# Calculated mean nearest-neighbour distance and surface energy of films with (100) faces

This table holds calculated mean nearest-neighbour distance and surface energy for 14 films with (100) faces. The method was EAM, run in LAMMPS.

```
crystal,crystal structure,film,mean nearest-neighbour distance (Å),surface energy (J/m²)
Ni3Mo(100),Pmmn,6.3 Å,2.3984,1.6
FeCoNi(100),I4mm,4.9 Å,2.4041,2.0
Fe5Ni2(100),C2/m,4.1 Å,2.4404,1.7
CoNiCu2(100),I-4m2,7.1 Å,2.4969,1.7
CoNiCu(100),C2/m,12.2 Å,2.5005,1.9
Al2Cu(100),I4/mcm,9.1 Å,2.5044,1.3
Co3Ag(100),I4/mmm,5.5 Å,2.5519,1.6
Al5Cu(100),Cmmm,5.9 Å,2.6326,1.0
TiAgPd2(100),Pmmn,4.6 Å,2.6739,1.4
W3Mo2(100),C2/m,12.8 Å,2.6947,3.0
TaPt3(100),Pmmn,6.8 Å,2.7109,1.8
W5Mo2(100),Fmmm,4.7 Å,2.7152,2.8
TaW(100),Cmmm,14.4 Å,2.7659,2.6
AlAg3(100),I4/mmm,6.0 Å,2.8251,1.0
```

Sorting by the mean nearest-neighbour distance does not sort the surface energy in any clear way. With 2.7109 Å and 2.7152 Å, the mean nearest-neighbour distance of TaPt3(100) and W5Mo2(100) is nearly the same. The surface energy of TaPt3(100) is 1.8 J/m², that of W5Mo2(100) is 2.8 J/m². In mean nearest-neighbour distance, AlAg3(100) leads the table with 2.8251 Å. Ni3Mo(100) comes last with 2.3984 Å.